**Young's modulus, density, transverse speed of sound and formation energy of crystals that contain zirconium**

Below are 8 crystals that contain zirconium. For each, the Young's modulus, density, transverse speed of sound and formation energy are given. The values come from PET-OMAD-S calculations in UPET 0.3.1.

<table>
<tr><th>crystal</th><th>Young's modulus (GPa)</th><th>density (g/cm³)</th><th>transverse speed of sound (km/s)</th><th>formation energy (eV/atom)</th></tr>
<tr><td>ZrHf2MoN4 (P-6m2)</td><td>329.67</td><td>10.95</td><td>3.42</td><td>−1.284</td></tr>
<tr><td>ZrHf3Si4 (Pm)</td><td>216.46</td><td>9.10</td><td>3.09</td><td>−0.930</td></tr>
<tr><td>Zr3Hf2NbN6 (P3m1)</td><td>361.55</td><td>9.83</td><td>3.83</td><td>−1.828</td></tr>
<tr><td>ZrHfTiN3 (P-3m1)</td><td>357.94</td><td>9.18</td><td>3.93</td><td>−1.935</td></tr>
<tr><td>ZrHfTi2Si3Ge (Pm)</td><td>214.73</td><td>6.74</td><td>3.58</td><td>−0.849</td></tr>
<tr><td>ZrTiV2Si8 (C222)</td><td>260.00</td><td>4.68</td><td>4.80</td><td>−0.571</td></tr>
<tr><td>ZrSnS4 (I-4)</td><td>15.69</td><td>3.31</td><td>1.37</td><td>−0.729</td></tr>
<tr><td>Zr2Ti4NbN7 (R-3m)</td><td>364.04</td><td>6.59</td><td>4.67</td><td>−1.826</td></tr>
</table>

There is a negative tendency. Where the formation energy is higher, the Young's modulus is mostly lower. An exception: ZrTiV2Si8 has a higher formation energy than ZrHfTi2Si3Ge (−0.571 eV/atom against −0.849 eV/atom). Its Young's modulus is higher all the same (260.00 GPa against 214.73 GPa).